### Maximum zone-centre phonon frequency without LO shift, volume per atom, minimum optical phonon frequency and formation energy of crystals of four elements

For 11 crystals of four elements, the maximum zone-centre phonon frequency without LO shift, volume per atom, minimum optical phonon frequency and formation energy given here were computed with PBE, using the unnamed code.

```
crystal      structure  max. phonon at Γ, no LO shift (cm⁻¹)  volume per atom (Å³)  min. optical phonon at Γ (cm⁻¹)  formation energy (eV/atom)
YScAl2O6        P2_1/c                                 806.8                 11.54                          −117.63                      −3.073
TaInGe2O6       P4/mmm                                 780.5                 13.54                          −287.04                      −1.410
Sr3HfTi2O9      P4/mmm                                 759.3                 12.95                          −216.15                      −3.173
ScGaCu2O4        P-3m1                                 713.1                 12.22                            52.38                      −1.811
YAlGa2N4            Pm                                 696.8                 13.00                           111.82                      −0.810
GaInCu2O4        P-6m2                                 691.2                 12.80                            27.17                      −1.160
YGaIn2O6            R3                                 584.6                 12.70                           130.92                      −2.064
Ni2Pt2Si3Ge       P4mm                                 426.2                 13.84                            76.45                      −0.397
NaAlHg2As2        Ibam                                 319.0                 25.59                           −80.60                      −0.164
GaInSbAs        P222_1                                 209.5                 29.81                            43.23                      −0.178
ZnCd2HgSe4          Cm                                 194.5                 28.29                            24.58                      −0.533
```

There is a broad tendency for the formation energy to follow the volume per atom, so that a larger volume per atom mostly comes with a higher formation energy. Among the crystals that break the pattern are Sr3HfTi2O9 and ScGaCu2O4, where a larger volume per atom for Sr3HfTi2O9 (12.95 Å³ against 12.22 Å³) goes with a lower formation energy (−3.173 eV/atom against −1.811 eV/atom). The volume per atom ranges from 11.54 Å³ for YScAl2O6 to 29.81 Å³ for GaInSbAs.

Negative values in the phonon table stand for imaginary frequencies, which show that the structure is not stable in this form.